For 6 crystals of space group P6_3mc I calculated the band gaps with HSE06, using VASP, and collected the results below. All structures come from an earlier relaxation with r2SCAN+rVV10. Mean atomic mass is listed for reference. It follows from the formula.

```
crystal  mean atomic mass (u)  band gap (eV)
SnTe2                   124.6           0.00
PbTe                    167.4           0.24
PbS                     119.6           0.87
MoS2                     53.4           0.00
PbO                     111.6           2.09
PbSe                    143.1           0.38
```

There is no clear trend linking mean atomic mass to band gap among these crystals. With only one element changing down its group, the band gap goes down step by step: PbO 2.09 eV, PbS 0.87 eV, PbSe 0.38 eV, PbTe 0.24 eV.